Listed below are 14 crystals that contain manganese with their maximum atomic spin moment and band gap on the k-point mesh. These are calculated values, obtained with r2SCAN in VASP 6.6.1. The crystal structures had been relaxed beforehand with PBE+U. A gap below 0.1 eV counts as zero. The mean atomic mass in the table is not a result of the calculations. It follows directly from the formula.

| crystal | max. spin moment of an atom (μB) | mean atomic mass (u) | gap on the k-point mesh (eV) |
|---|---|---|---|
| MnTl2F4 (P4_122) | 4.61 | 77.10 | 2.3 |
| Li14Mn2O9 (P-3) | 4.32 | 14.04 | 2.6 |
| Ba2Mn6O13 (C2/m) | 3.27 | 38.68 | 0.0 |
| Ca2MgMn2O7 (I4/mmm) | 2.71 | 27.19 | 1.1 |
| BaMn3O6 (C2/m) | 3.64 | 39.81 | 0.0 |
| Li4Mn3CrO8 (P-1) | 3.70 | 23.29 | 1.1 |
| Li2MnInF7 (Imma) | 4.60 | 28.78 | 1.8 |
| KNaMnF5 (C2/m) | 3.76 | 26.50 | 0.2 |
| Sr4MnIrO8 (P4/mmm) | 3.16 | 51.83 | 0.0 |
| Sr3MnIrO7 (I4mm) | 3.18 | 51.83 | 0.0 |
| Na8Mn2Cu3O10 (Cm) | 3.64 | 28.02 | 0.7 |
| MnSO4 (Cmcm) | 4.61 | 25.17 | 3.3 |
| Mn2SnO5 (Cmcm) | 3.71 | 38.57 | 0.6 |
| K2MnCrF7 (Imma) | 4.61 | 28.92 | 1.9 |

The maximum atomic spin moment and the band gap on the k-point mesh tend to rise together: crystals with a larger maximum atomic spin moment mostly show a larger band gap on the k-point mesh. For BaMn3O6 and Ca2MgMn2O7 the tendency is reversed. The maximum atomic spin moment is 3.64 μB for BaMn3O6 and 2.71 μB for Ca2MgMn2O7, while the band gap on the k-point mesh is 0.0 eV and 1.1 eV, so that the band gap on the k-point mesh of BaMn3O6 is smaller despite its larger maximum atomic spin moment. Although the maximum atomic spin moment of Li2MnInF7 and that of MnSO4 are almost equal, at 4.60 μB and 4.61 μB, their band gap on the k-point mesh differs clearly: 1.8 eV against 3.3 eV.

Please bear in mind that some of these crystals exist only on paper, and calculations of this kind cannot show whether all of them can be made.